Table of calculated band gap and ionisation energy: single layers

The table collects the calculated band gap and ionisation energy of 7 single layers, obtained with PBE+D4 as implemented in CP2K. The geometries used here had been obtained beforehand by relaxation with PBE+D3(BJ).

| crystal | band gap (eV) | ionisation energy (eV) |
|---|---|---|
| Bi2Te3 | 0.976 | 4.571 |
| As4Se3S3 | 0.863 | 5.276 |
| Sb2TeSe2 | 0.830 | 5.376 |
| GaSe | 2.003 | 5.918 |
| CuCl2 | 1.044 | 6.995 |
| MgZnBr4 | 3.510 | 7.094 |
| AlCl3 | 5.474 | 8.005 |

The highest ionisation energy in the table is found for AlCl3 (8.005 eV), and the lowest ionisation energy for Bi2Te3 (4.571 eV). In most cases, the ionisation energy is higher where the band gap is larger. The tendency does not hold for Bi2Te3 and Sb2TeSe2. With a band gap of 0.976 eV, Bi2Te3 exceeds Sb2TeSe2 (0.830 eV), but its ionisation energy, 4.571 eV, is lower than that of Sb2TeSe2, 5.376 eV. A mean ionisation energy of 5.523 eV is obtained for the 3 crystals that contain selenium, and one of 6.666 eV for the rest.